For 12 crystals that contain bismuth, we calculate the density and volume per atom with HSE06+D3, running the calculations in VASP 6.6.1, and collect the results in the table below. The mean atomic mass is simple arithmetic on the formula, not an output of the calculations.

\begin{tabular}{lrrr}
\hline
crystal & density (g/cm³) & volume per atom (Å³) & mean atomic mass (u) \\
\hline
InBiTe3 (R3m) & 7.13 & 32.91 & 141.3 \\
BiS2 (C2/m) & 6.27 & 24.12 & 91.0 \\
BiSbS4 (P-1) & 5.24 & 24.23 & 76.5 \\
Bi4As2Se3 (P-3m1) & 8.10 & 27.84 & 135.9 \\
Bi2S2O (P4/nmm) & 7.67 & 21.57 & 99.6 \\
Bi2TeSe2 (R-3m) & 7.55 & 30.93 & 140.7 \\
Bi6Te3SeS5 (Cm) & 7.04 & 29.51 & 125.1 \\
Bi6Te3Se2S4 (Cm) & 7.14 & 29.80 & 128.2 \\
Bi2Te3 (R3m) & 7.59 & 35.06 & 160.2 \\
InBiS3 (R3m) & 5.73 & 24.35 & 84.0 \\
BiSbTe2Se (P2/m) & 7.00 & 31.54 & 133.0 \\
Al2Bi2Te3S3 (Pm) & 5.88 & 26.84 & 95.1 \\
\hline
\end{tabular}

Where the density is higher, the mean atomic mass tends to be higher too. The trend does not hold for Bi2S2O and InBiTe3. The density of Bi2S2O (7.67 g/cm³) exceeds that of InBiTe3 (7.13 g/cm³), while the mean atomic mass of Bi2S2O (99.6 u) is lower than the 141.3 u of InBiTe3. Although its atoms are heavier, InBiTe3 is less dense than Bi2S2O. Density equals mean atomic mass over volume per atom, and each atom of InBiTe3 occupies 32.91 Å³, compared with 21.57 Å³ in Bi2S2O. That extra room explains the difference. Bi2S2O and Bi2Te3 have nearly the same density, 7.67 g/cm³ and 7.59 g/cm³, but clearly different mean atomic masses, 99.6 u and 160.2 u. Between BiSbS4, at 5.24 g/cm³, and Bi4As2Se3, at 8.10 g/cm³, lie the densities of all the other crystals. On average, the density comes to 6.42 g/cm³ for the 7 crystals that contain sulfur and to 7.47 g/cm³ for the rest.